For 12 crystals that contain phosphorus, the elastic constant C44, Young's modulus and formation energy were calculated with PET-OMat-S, using UPET 0.3.1. The values are given in the table below. The mean atomic mass is included for reference. It is obtained from the formula, not from the calculations.

| crystal | mean atomic mass (u) | C44 (GPa) | Young's modulus (GPa) | formation energy (eV/atom) |
|---|---|---|---|---|
| K4MgAsP (R3m) | 40.94 | 6.41 | 20.62 | −0.38 |
| ScAlP2 (R3m) | 33.47 | 7.14 | 46.24 | −0.74 |
| Co2PI (P-6m2) | 68.94 | 5.86 | 59.67 | 0.00 |
| Fe2PI (P-6m2) | 67.39 | 12.47 | 60.54 | 0.06 |
| GaTlAsP (P3m1) | 95.00 | 23.23 | 65.82 | −0.03 |
| In5As3P2 (R3m) | 86.08 | 24.67 | 71.42 | −0.23 |
| AlIn2P2N (P3m1) | 55.43 | 30.98 | 92.85 | −0.17 |
| AlGa5SbP5 (P3m1) | 54.35 | 35.83 | 101.97 | −0.36 |
| InBAsP (R3m) | 57.88 | 41.08 | 105.64 | 0.12 |
| ZnGeP2 (I-42d) | 49.99 | 63.52 | 123.04 | −0.23 |
| Al2B2P3N (P3m1) | 22.81 | 63.77 | 199.07 | −0.44 |
| ScCo3P2 (P6/mmm) | 47.28 | 76.07 | 225.89 | −0.75 |

The lowest elastic constant C44 is obtained for Co2PI, with 5.86 GPa, and the highest for ScCo3P2, with 76.07 GPa. A higher Young's modulus tends to go with a higher elastic constant C44 in this table. An exception is found in Co2PI and K4MgAsP: Co2PI has the higher Young's modulus of the two (59.67 GPa against 20.62 GPa), yet its elastic constant C44 is lower than that of K4MgAsP (5.86 GPa against 6.41 GPa).